**Degree of spin polarisation near the Fermi level, maximum atomic spin moment and density of states near the Fermi level of crystals of two elements**

The table lists the degree of spin polarisation near the Fermi level, maximum atomic spin moment and density of states near the Fermi level of 12 crystals of two elements. We calculate all values with vdW-DF in SIESTA. We first relax all structures with PBEsol and then carry out the calculations on them.

```
crystal  structure  degree of spin polarisation (%)  max. spin moment of an atom (μB)  DOS within 0.2 eV of the Fermi level (states/eV per atom)
Ag6Mo        Fm-3m                            14.15                             2.949                                                      0.494
FeNi        P4/mmm                            39.02                             2.544                                                      0.602
FeCo          Cmmm                            66.44                             2.566                                                      0.858
CoSi     CsCl type                            54.64                             0.490                                                      0.886
CrFe2        P-3m1                            15.10                             1.953                                                      0.977
FeNi3         R-3m                            67.95                             2.495                                                      1.161
CoNi2    CdI2 type                            73.98                             1.654                                                      1.173
AlNi7       I4/mmm                            68.64                             0.450                                                      1.247
CoRu            Pm                             9.03                             1.348                                                      1.364
CoRu          R-3m                             5.96                             0.874                                                      1.379
Ni3Pd         R-3m                            76.47                             0.688                                                      1.581
CoRu     CsCl type                            51.07                             1.276                                                      1.719
```

The density of states near the Fermi level and the maximum atomic spin moment mostly move in opposite directions: a higher density of states near the Fermi level usually comes with a smaller maximum atomic spin moment. CoRu (Pm) does not follow this trend. Its density of states near the Fermi level is higher than that of CoSi (1.364 states/eV per atom against 0.886 states/eV per atom), but its maximum atomic spin moment is larger (1.348 μB against 0.490 μB).